**Density and mean nearest-neighbour distance of crystals of two elements**

For 11 crystals of two elements, the density and mean nearest-neighbour distance were calculated with BEEF-vdW using VASP, and the results are collected in the table below.

| crystal | density (g/cm³) | mean nearest-neighbour distance (Å) |
|---|---|---|
| Ti2O (CdI2 type) | 5.000 | 2.159 |
| Si7C (R3m) | 2.420 | 2.192 |
| GaP (wurtzite) | 3.981 | 2.387 |
| GaAs (zinc blende) | 4.981 | 2.502 |
| Ti3Ru4 (I4/mmm) | 8.751 | 2.594 |
| VRe (CsCl type) | 14.064 | 2.630 |
| Si3Sb4 (P6_3/m) | 4.058 | 2.664 |
| TaSi2 (I4/mmm) | 8.944 | 2.680 |
| VPt2 (Immm) | 16.431 | 2.710 |
| FeSn (CsCl type) | 9.384 | 2.717 |
| YAu2 (I4/mmm) | 12.287 | 3.026 |

Of the crystals listed, VPt2 has the highest density, at 16.431 g/cm³, and Si7C the lowest density, at 2.420 g/cm³. Crystals with a larger mean nearest-neighbour distance tend, on the whole, to have a higher density as well. One departure from the trend involves GaP and Ti2O. The mean nearest-neighbour distance is 2.387 Å for GaP and 2.159 Å for Ti2O, whereas the density is 3.981 g/cm³ and 5.000 g/cm³ respectively, so the density of GaP is lower despite its larger mean nearest-neighbour distance. A near match in mean nearest-neighbour distance, 2.630 Å for VRe and 2.664 Å for Si3Sb4, does not carry over to the density, which is 14.064 g/cm³ and 4.058 g/cm³ respectively. Averaged over the 3 crystals that contain silicon, the density is 5.141 g/cm³. For the remaining crystals the average is 9.360 g/cm³.